**Computed volume per atom, bulk modulus and formation energy for crystals that contain tin**

The volume per atom, bulk modulus and formation energy in this table rest on calculations with PET-OMat-S+D3(BJ) in UPET 0.3.1 and cover 19 crystals that contain tin.

| crystal | structure | volume per atom (Å³) | bulk modulus (GPa) | formation energy (eV/atom) |
|---|---|---|---|---|
| Sn3Se5S | R3 | 25.258 | 38.1 | -0.406 |
| HfSnCl8 | P2 | 27.550 | 11.1 | -1.679 |
| SnPbCl6 | R3 | 29.410 | 12.4 | -1.325 |
| Si3Sn3N8 | C2 | 12.178 | 173.5 | -0.477 |
| TiPtSnSe6 | Cm | 22.066 | 45.5 | -0.594 |
| ZrHfSn3Se5S5 | P3m1 | 23.813 | 36.4 | -0.886 |
| Sn4Se3S5 | Cm | 23.903 | 35.3 | -0.478 |
| HfSnS4 | P3m1 | 22.244 | 37.4 | -1.124 |
| Cs6ZnSnSe6 | Cm | 40.254 | 14.7 | -1.039 |
| Si6GeSn5 | P3m1 | 26.217 | 47.5 | 0.137 |
| MgSn2I6 | P-31m | 38.072 | 26.7 | -0.939 |
| Ge5SnN8 | R-3m | 10.580 | 204.8 | -0.072 |
| GeSnS4 | I4_1/a | 23.602 | 33.4 | -0.426 |
| HgSnS3 | R-3 | 22.645 | 45.8 | -0.389 |
| GeSn3S8 | I-42m | 24.414 | 31.2 | -0.426 |
| HfSn2SeS5 | Cm | 22.949 | 36.7 | -0.845 |
| Ge2Sn2SeS7 | P3m1 | 21.641 | 39.7 | -0.392 |
| Cs4Sn3PbBr12 | Im-3m | 40.037 | 21.5 | -1.506 |
| VSn4S10 | C2/m | 21.540 | 36.1 | -0.578 |

Ge5SnN8 shows the highest bulk modulus in the table, at 204.8 GPa, while HfSnCl8 shows the lowest bulk modulus, at 11.1 GPa. As a rule, the formation energy is higher where the bulk modulus is higher, with some exceptions. Against the trend, the formation energy of HfSnS4 is lower than that of GeSn3S8, -1.124 eV/atom against -0.426 eV/atom, although its bulk modulus is higher, 37.4 GPa against 31.2 GPa.